Below, 6 crystals of space group R-3m with their static permittivity, effective electron mass and mean nearest-neighbour distance, each value calculated at the PBEsol level in Quantum ESPRESSO.

```
crystal  static relative permittivity  electron mass (mₑ)  mean nearest-neighbour distance (Å)
ScGaN2                             46                 0.5                                 2.16
NaBiS2                             36                 0.2                                 2.84
Cs2O                               12                 0.4                                 2.81
Al3NO3                             10                 0.4                                 1.85
AgHF2                               7                 0.6                                 1.47
B6O                                 6                 0.3                                 1.57
```

- Static permittivity ranges from 6 for B6O to 46 for ScGaN2.
- As a rule, static permittivity and mean nearest-neighbour distance go up together here: a higher static permittivity mostly comes with a larger mean nearest-neighbour distance.
- Compare ScGaN2 with NaBiS2: static permittivity 46 against 36, so ScGaN2 has the higher static permittivity. Its mean nearest-neighbour distance, 2.16 Å, is still smaller than the 2.84 Å of NaBiS2.
- Splitting the table, the 3 crystals that contain oxygen average 9 in static permittivity, against 30 for all others.